Calculated values of mean nearest-neighbour distance and formation energy are given for 7 crystals that contain vanadium. The calculations used MACE-MPA-0 in MACE. The mean atomic mass is fixed by the formula and does not depend on the calculations.

\begin{tabular}{lrrrr}
\hline
crystal & structure & mean nearest-neighbour distance (Å) & mean atomic mass (u) & formation energy (eV/atom) \\
\hline
ZrVSiN & R3m & 2.243 & 46.1 & -0.77 \\
Ti3VSi4 & Pmmm & 2.566 & 38.4 & -0.47 \\
VCo3Ni2SiGe2 & Pm & 2.335 & 57.6 & -0.26 \\
VSb2 & I4/mcm & 2.833 & 98.2 & -0.09 \\
V13Co3 & P4/mmm & 2.547 & 52.4 & -0.09 \\
Zr3V & Fm-3m & 2.999 & 81.2 & 0.17 \\
V3Hg8Pd & P4/mmm & 2.987 & 155.3 & 0.28 \\
\hline
\end{tabular}

The mean nearest-neighbour distance and the formation energy broadly move together: crystals with a larger mean nearest-neighbour distance generally have a higher formation energy. Ti3VSi4 and VCo3Ni2SiGe2 run against this: Ti3VSi4 has the larger mean nearest-neighbour distance (2.566 Å against 2.335 Å), yet its formation energy is lower, −0.47 eV/atom against −0.26 eV/atom. Of all the entries, Zr3V has the largest mean nearest-neighbour distance, at 2.999 Å. The smallest mean nearest-neighbour distance, 2.243 Å, is found for ZrVSiN.